# Maximum atomic spin moment, distance to the site's neighbours and gap between filled and empty levels of manganese-doped crystals

We calculated the maximum atomic spin moment, distance to the site's neighbours and gap between filled and empty levels of 8 manganese-doped crystals with r2SCAN, using the unnamed plane-wave code, and collected the results in the table below.

| crystal | crystal structure | defect | max. spin moment of an atom (μB) | mean distance to neighbours (Å) | gap between filled and empty levels (eV) |
|---|---|---|---|---|---|
| CrCuS2 | R3m | Mn-doped, cell of 28 atoms | 3.89 | 2.517 | 0.000 |
| Sc4C3 | I-43d | Mn-doped, cell of 28 atoms | 3.10 | 2.001 | 0.000 |
| BaSi2 | Pnma | Mn-doped, cell of 24 atoms | 4.04 | 2.562 | 0.162 |
| MgZn4CdO6 | Cm | Mn-doped, cell of 24 atoms | 4.00 | 2.057 | 0.201 |
| FePS | P2_1/c | Mn-doped, cell of 36 atoms | 1.44 | 2.270 | 0.438 |
| CdTe | P3_121 | Mn-doped, cell of 24 atoms | 4.55 | 2.783 | 0.568 |
| Si2N2O | Cmc2_1 | Mn-doped, cell of 40 atoms | 2.46 | 1.824 | 0.941 |
| Cd4SeS3 | Pmm2 | Mn-doped, cell of 32 atoms | 4.24 | 2.437 | 1.254 |

The maximum atomic spin moment is largest for Mn-doped CdTe (4.55 μB) and smallest for Mn-doped FePS (1.44 μB). As a rule, a larger distance to the site's neighbours comes with a larger maximum atomic spin moment here, with some exceptions. Compare Mn-doped FePS and Mn-doped Sc4C3. The distance to the site's neighbours is 2.270 Å for Mn-doped FePS and 2.001 Å for Mn-doped Sc4C3, so Mn-doped FePS has the larger distance to the site's neighbours. Still, its maximum atomic spin moment of 1.44 μB is smaller than the 3.10 μB of Mn-doped Sc4C3. The 3 crystals that contain cadmium have a mean maximum atomic spin moment of 4.26 μB, the rest one of 2.99 μB.